This table collects calculated distance to the site's neighbours and gap between filled and empty levels for 11 point defects in crystals that contain oxygen. The calculations used r2SCAN and were carried out in the unnamed code.

```json
[
  {"crystal": "SrSnO3", "crystal structure": "Pnma", "defect": "Zr-doped, cell of 40 atoms", "mean distance to neighbours (Å)": 2.082, "gap between filled and empty levels (eV)": 3.1},
  {"crystal": "Mg2ZnCdO4", "crystal structure": "P3m1", "defect": "N-doped, cell of 32 atoms", "mean distance to neighbours (Å)": 2.012, "gap between filled and empty levels (eV)": 0.0},
  {"crystal": "SrCaO4", "crystal structure": "C2", "defect": "Ba-doped, cell of 54 atoms", "mean distance to neighbours (Å)": 2.709, "gap between filled and empty levels (eV)": 3.6},
  {"crystal": "BaWO4", "crystal structure": "I4_1/a", "defect": "Ca-doped, cell of 24 atoms", "mean distance to neighbours (Å)": 2.601, "gap between filled and empty levels (eV)": 5.0},
  {"crystal": "Zn2SiO4", "crystal structure": "I-42d", "defect": "B-doped, cell of 42 atoms", "mean distance to neighbours (Å)": 1.515, "gap between filled and empty levels (eV)": 0.0},
  {"crystal": "Y2O3", "crystal structure": "Ia-3", "defect": "Au-doped, cell of 40 atoms", "mean distance to neighbours (Å)": 2.272, "gap between filled and empty levels (eV)": 1.2},
  {"crystal": "MgZn2O3", "crystal structure": "P3m1", "defect": "Ga-doped, cell of 48 atoms", "mean distance to neighbours (Å)": 1.882, "gap between filled and empty levels (eV)": 0.0},
  {"crystal": "TiO2", "crystal structure": "P4_2/mnm", "defect": "Sn-doped, cell of 24 atoms", "mean distance to neighbours (Å)": 2.045, "gap between filled and empty levels (eV)": 2.3},
  {"crystal": "GdBi2ClO4", "crystal structure": "P4/mmm", "defect": "25% Sn, −3% biaxial strain in the (001) plane", "mean distance to neighbours (Å)": 2.089, "gap between filled and empty levels (eV)": 0.1},
  {"crystal": "Ca3GeO", "crystal structure": "Pm-3m", "defect": "S-doped, cell of 40 atoms", "mean distance to neighbours (Å)": 2.548, "gap between filled and empty levels (eV)": 0.3},
  {"crystal": "Cu2O", "crystal structure": "Pn-3m", "defect": "Na-doped, cell of 24 atoms", "mean distance to neighbours (Å)": 2.120, "gap between filled and empty levels (eV)": 0.9}
]
```

Crystals with a larger distance to the site's neighbours tend to have a larger gap between filled and empty levels as well, though not without exception. The tendency does not hold for S-doped Ca3GeO and Zr-doped SrSnO3. Although S-doped Ca3GeO has a larger distance to the site's neighbours (2.548 Å against 2.082 Å), its gap between filled and empty levels is smaller (0.3 eV against 3.1 eV). A further case concerns GdBi2ClO4 with 25% Sn and Sn-doped TiO2. Here GdBi2ClO4 with 25% Sn has the larger distance to the site's neighbours, 2.089 Å against 2.045 Å for Sn-doped TiO2, and its gap between filled and empty levels (0.1 eV) is still smaller than that of Sn-doped TiO2 (2.3 eV). Crystals that contain zinc, 3 in total, average 1.803 Å in distance to the site's neighbours, compared with 2.308 Å for the remaining ones.